### Calculated maximum zone-centre phonon frequency without LO shift and Fermi velocity for crystals of two elements

The values of maximum zone-centre phonon frequency without LO shift and Fermi velocity shown here for 7 crystals of two elements were obtained from calculations with LDA, run in VASP 6.6.1.

```
crystal              max. phonon at Γ, no LO shift (cm⁻¹)  mean Fermi velocity (×10⁵ m/s)
MnSe (rock salt)                                    206.5                            5.21
AlRu3 (Fm-3m)                                       312.5                            1.79
V3Ag (Cu3Au type)                                   283.1                            2.54
LaHg (CsCl type)                                     83.7                            3.73
V2Co (antifluorite)                                 250.2                            2.35
AuSn2 (fluorite)                                    108.3                            9.60
ZrHf (WC type)                                      142.0                            2.99
```

The highest maximum zone-centre phonon frequency without LO shift in the table belongs to AlRu3 (312.5 cm⁻¹), the lowest to LaHg (83.7 cm⁻¹). Crystals with a higher maximum zone-centre phonon frequency without LO shift tend to have a lower Fermi velocity, though not in every case. The tendency does not hold for MnSe and LaHg. Although the maximum zone-centre phonon frequency without LO shift of MnSe is higher (206.5 cm⁻¹ compared with 83.7 cm⁻¹), its Fermi velocity of 5.21 ×10⁵ m/s is higher than the 3.73 ×10⁵ m/s of LaHg.